Films with (11-20) faces that contain nitrogen: calculated surface energy and mean nearest-neighbour distance

I calculated the surface energy and mean nearest-neighbour distance of 11 films with (11-20) faces that contain nitrogen with PET-OMAD-S, using UPET, and collect the results in the table below.

| crystal | crystal structure | film | surface energy (J/m²) | mean nearest-neighbour distance (Å) |
|---|---|---|---|---|
| HfNbCN(11-20) | R3m | 6.4 Å | 3.09 | 2.1035 |
| ZrTiN2(11-20) | R-3m | 7.8 Å | 2.82 | 2.0617 |
| Zr3HfN4(11-20) | P-6m2 | 4.7 Å | 2.55 | 2.0913 |
| Y2ScInN4(11-20) | R-3m | 5.1 Å | 2.34 | 2.1816 |
| MoN(11-20) | WC type | 4.3 Å | 2.31 | 2.0654 |
| Y2ScAlN4(11-20) | R3m | 8.1 Å | 2.14 | 2.1313 |
| WMoN2(11-20) | P3m1 | 5.8 Å | 1.60 | 1.9540 |
| HfMoN2(11-20) | P-6m2 | 7.2 Å | 1.31 | 2.0593 |
| MgSnN2(11-20) | P-6m2 | 7.5 Å | 1.14 | 2.1050 |
| GaInAsN(11-20) | P3m1 | 5.7 Å | 0.67 | 2.0730 |
| Al2GaP2N(11-20) | P3m1 | 7.3 Å | 0.66 | 2.0982 |

In this table I find no clear relation between the surface energy and the mean nearest-neighbour distance. I find the highest surface energy for HfNbCN(11-20) (3.09 J/m²) and the lowest surface energy for Al2GaP2N(11-20) (0.66 J/m²).